## Calculated maximum zone-centre phonon frequency without LO shift and elastic constant C44 of crystals of three elements

Listed below are 13 crystals of three elements together with their maximum zone-centre phonon frequency without LO shift and elastic constant C44. Each value comes from a calculation with PET-MAD-S 1.6+D3(BJ) in UPET 0.3.1.

| crystal | max. phonon at Γ, no LO shift (cm⁻¹) | C44 (GPa) |
|---|---|---|
| AlGa4P5 (R3m) | 463.52 | 43 |
| Ga2CdS4 (spinel) | 413.39 | 52 |
| Ca4CBr4 (I4/mmm) | 372.37 | 34 |
| Al2SbAs (R3m) | 357.74 | 29 |
| MgSbSe3 (R-3) | 263.68 | 14 |
| ZrSn3Se8 (P-3m1) | 257.58 | 10 |
| TaRuAs (half-Heusler) | 253.33 | 82 |
| ZnSnSe2 (R3m) | 252.87 | 11 |
| YAgSe2 (P3m1) | 214.82 | 5 |
| InSbSe3 (R3m) | 214.41 | 11 |
| InSbI6 (R3) | 170.79 | 7 |
| Hg4Te3Se (R3m) | 164.35 | 8 |
| Hg2TeSe (R3m) | 162.86 | 10 |

In most cases, a higher maximum zone-centre phonon frequency without LO shift goes together with a higher elastic constant C44. One exception: YAgSe2 has a higher maximum zone-centre phonon frequency without LO shift than Hg2TeSe (214.82 cm⁻¹ against 162.86 cm⁻¹), while the elastic constant C44 of YAgSe2 is lower (5 GPa against 10 GPa). Of the crystals in the table, AlGa4P5 has the highest maximum zone-centre phonon frequency without LO shift, at 463.52 cm⁻¹, and Hg2TeSe has the lowest, at 162.86 cm⁻¹. Two crystals with nearly equal maximum zone-centre phonon frequency without LO shift are TaRuAs (253.33 cm⁻¹) and ZnSnSe2 (252.87 cm⁻¹). Their elastic constant C44 still differs clearly: 82 GPa for TaRuAs, 11 GPa for ZnSnSe2.